Calculated values of density, Fermi velocity and volume per atom for crystals of space group P4/mmm that contain sulfur

We calculated the density, Fermi velocity and volume per atom of 9 crystals of space group P4/mmm that contain sulfur with PBE in VASP 6.6.1. The table reports the results.

| crystal | density (g/cm³) | mean Fermi velocity (×10⁵ m/s) | volume per atom (Å³) |
|---|---|---|---|
| BeHgS2 | 6.33 | 6.696 | 17.94 |
| ZnSnS2 | 5.40 | 6.881 | 19.10 |
| CaCuS2 | 3.44 | 6.725 | 20.24 |
| CuPbS2 | 6.62 | 4.774 | 20.99 |
| ZnPbS2 | 6.25 | 7.137 | 22.36 |
| ZnHgTeS | 7.52 | 7.483 | 23.49 |
| GaTlSeS | 6.80 | 8.441 | 23.52 |
| HgGeTeS | 7.15 | 7.059 | 25.14 |
| InTlSeS | 6.99 | 7.144 | 25.55 |

At 7.52 g/cm³, the density of ZnHgTeS is the highest in the table. At the other end stands CaCuS2, with 3.44 g/cm³. As a rule, a larger volume per atom goes with a higher density, though the rule need not hold for every pair. CaCuS2 and BeHgS2 form an exception. The volume per atom of CaCuS2 (20.24 Å³) is larger than that of BeHgS2 (17.94 Å³). Even so, the density of CaCuS2 (3.44 g/cm³) is lower than that of BeHgS2 (6.33 g/cm³). A crystal's density equals the mean mass of its atoms over the volume each atom occupies. For masses in u and volumes in Å³, the factor 1.6605 converts this ratio to g/cm³. Of the crystals in the table, 3 contain mercury. Their density averages 7.00 g/cm³, against 5.92 g/cm³ for the others. Volumes calculated with PBE are usually slightly larger than measured ones. As a result, the densities are slightly too low. Such calculations cannot establish that all of these crystals can be made. Some of them have only been described on paper.